# Band gap and effective electron mass of crystals of space group Fm-3m

Below are 9 crystals of space group Fm-3m with their band gap and effective electron mass. All values were calculated in SIESTA 5.4.2 at the PBE level.

| crystal | band gap (eV) | electron mass (mₑ) |
|---|---|---|
| La2ScAlO6 | 3.18 | 0.646 |
| NaLiTa2O6 | 2.19 | 0.400 |
| Ba2CaMoO6 | 2.00 | 0.865 |
| BaTi2SnO6 | 1.49 | 0.619 |
| CaTi2SnO6 | 1.48 | 0.595 |
| Cs2AgSbCl6 | 1.41 | 0.361 |
| Cs2AgSbBr6 | 0.91 | 0.272 |
| Cs2AgSbI6 | 0.44 | 0.195 |
| K2AuSbCl6 | 0.34 | 0.281 |

There is a general tendency here for a larger effective electron mass to go with a larger band gap. The trend fails for BaTi2SnO6 and NaLiTa2O6. Although the effective electron mass of BaTi2SnO6 is larger (0.619 mₑ, against 0.400 mₑ), its band gap is smaller, at 1.49 eV against 2.19 eV. Moving one element down its group gives Cs2AgSbCl6 0.361 mₑ, Cs2AgSbBr6 0.272 mₑ, Cs2AgSbI6 0.195 mₑ, a drop in the effective electron mass at every step. Averaged over the 4 crystals that contain antimony, the effective electron mass is 0.277 mₑ. The remaining crystals average 0.625 mₑ.